**Calculated gap between filled and empty levels and maximum atomic spin moment for phosphorus-doped crystals**

The table lists the gap between filled and empty levels and maximum atomic spin moment of 8 phosphorus-doped crystals, calculated with PBEsol in GPAW 26.7.0.

| crystal | crystal structure | defect | gap between filled and empty levels (eV) | max. spin moment of an atom (μB) |
|---|---|---|---|---|
| ZnO | wurtzite | P-doped, cell of 36 atoms | 0.000 | 0.19 |
| FeSi | P2_13 | P-doped, cell of 32 atoms | 0.000 | 0.09 |
| Al2O3 | R-3c | P-doped, cell of 40 atoms | 0.719 | 0.28 |
| ZrSn3S8 | R-3m | P-doped, cell of 24 atoms | 0.000 | 0.16 |
| RbTlO | P4/nmm | P-doped, cell of 24 atoms | 0.000 | 0.16 |
| GeO2 | P4_2/mnm | P-doped, −2% biaxial strain in the (001) plane, cell of 24 atoms | 0.267 | 0.30 |
| MnCr2O4 | I4_1md | P-doped, cell of 28 atoms | 0.044 | 4.12 |
| SnO2 | I4_1/amd | P-doped, cell of 30 atoms | 0.220 | 0.32 |

The table shows a tendency for the gap between filled and empty levels to increase with the maximum atomic spin moment. P-doped MnCr2O4 and P-doped Al2O3 go against this tendency: P-doped MnCr2O4 has the larger maximum atomic spin moment (4.12 μB against 0.28 μB), yet its gap between filled and empty levels is smaller (0.044 eV against 0.719 eV).